## Calculated volume per atom and density of states near the Fermi level: crystals of space group R3m

For 6 crystals of space group R3m, we calculated the volume per atom and density of states near the Fermi level with LDA, using VASP. The results are collected in the table. Keep in mind that the mean atomic mass is given by the formula. It is not an output of the calculations.

| crystal | mean atomic mass (u) | volume per atom (Å³) | DOS within 0.2 eV of the Fermi level (states/eV per atom) |
|---|---|---|---|
| Hg2AsBr | 139.0 | 30.0 | 0.15 |
| BeGeBi2 | 124.9 | 26.9 | 0.16 |
| BeGeSb2 | 81.3 | 24.5 | 0.13 |
| GePbTeC | 104.9 | 20.8 | 0.24 |
| BeGeAs2 | 57.9 | 19.2 | 0.06 |
| GaAgSO | 56.4 | 13.7 | 0.12 |

- Of all crystals in the table, GePbTeC has the highest density of states near the Fermi level (0.24 states/eV per atom), and BeGeAs2 has the lowest density of states near the Fermi level (0.06 states/eV per atom).
- In most cases, the crystals whose mean atomic mass is higher are also those whose density of states near the Fermi level is higher.
- Hg2AsBr and GePbTeC go against this tendency. The mean atomic mass is 139.0 u for Hg2AsBr and 104.9 u for GePbTeC, so it is higher for Hg2AsBr, but the density of states near the Fermi level of Hg2AsBr is lower: 0.15 states/eV per atom compared with 0.24 states/eV per atom.
- Look at the series BeGeAs2 0.06 states/eV per atom, BeGeSb2 0.13 states/eV per atom, BeGeBi2 0.16 states/eV per atom. One element goes down its group from left to right, and the density of states near the Fermi level increases every time.